## Calculated maximum atomic spin moment, maximum gap near the Fermi level and change in volume per atom of point defects in crystals that contain chlorine

The table below lists the maximum atomic spin moment, maximum gap near the Fermi level and change in volume per atom of 7 point defects in crystals that contain chlorine, and every value in it was calculated with PBE+D3(BJ) in VASP 6.6.1.

```
crystal,crystal structure,defect,max. spin moment of an atom (μB),max. gap near the Fermi level (eV),change in volume (%)
SrSnNCl,R3m,14.3% Tl,0.104,1.1,-1.0
SbI3Cl8,P-1,8.33% Se,0.174,0.5,1.0
ZrNCl,R-3m,"S-doped, cell of 24 atoms",0.194,1.7,-0.5
CdCl2,R-3m,25% Sb,0.369,1.8,5.9
MgCl2,R-3m,"3.12% Se, +2% biaxial strain in the (0001) plane",0.477,3.7,-0.1
ZrCl4,P2/c,"S-doped, cell of 30 atoms",0.482,2.3,-0.4
BeCl2,Ibam,25% Se,0.511,4.1,0.3
```

As a rule of thumb for this table, a larger maximum atomic spin moment mostly comes with a larger maximum gap near the Fermi level, even if not every pair of crystals follows it. An exception can be found in SbI3Cl8 with 8.33% Se and SrSnNCl with 14.3% Tl. With 0.174 μB, SbI3Cl8 with 8.33% Se has a larger maximum atomic spin moment than SrSnNCl with 14.3% Tl with 0.104 μB, yet its maximum gap near the Fermi level (0.5 eV) is smaller than the maximum gap near the Fermi level of SrSnNCl with 14.3% Tl (1.1 eV).